For 10 crystals with the antifluorite structure, the density and lattice parameter a were calculated with PBE using VASP. The values are given below. The mean atomic mass in the table is not a result of the calculations but follows directly from the formula.

| crystal | density (g/cm³) | mean atomic mass (u) | a (Å) |
|---|---|---|---|
| Mg2H | 1.61 | 16.5 | 5.89 |
| Rb2In | 2.52 | 95.3 | 9.10 |
| B2Te | 5.09 | 49.7 | 5.80 |
| Ga2N | 5.55 | 51.2 | 5.68 |
| Zr2B | 6.16 | 64.4 | 5.93 |
| Ni2Cu | 7.49 | 60.3 | 5.43 |
| Pb2Te | 7.95 | 180.7 | 7.68 |
| Ag2Pd | 8.77 | 107.4 | 6.25 |
| Pd2Ge | 9.31 | 95.2 | 5.88 |
| Ag2Pt | 11.06 | 136.9 | 6.28 |

Of all entries, Rb2In has the largest lattice parameter a, at 9.10 Å, while Ni2Cu has the smallest lattice parameter a, at 5.43 Å. On the whole, lattice parameter a increases along with mean atomic mass: where the mean atomic mass is higher, the lattice parameter a is usually larger too. An exception is found for Ni2Cu and Mg2H: Ni2Cu has the higher mean atomic mass of the two (60.3 u against 16.5 u), yet its lattice parameter a is smaller (5.43 Å against 5.89 Å). Likewise, for Ag2Pt and Rb2In the mean atomic mass is higher for Ag2Pt (136.9 u against 95.3 u), while the lattice parameter a of Ag2Pt is smaller (6.28 Å against 9.10 Å). Rb2In and Pd2Ge have almost the same mean atomic mass (95.3 u and 95.2 u), but clearly differ in lattice parameter a (9.10 Å and 5.88 Å).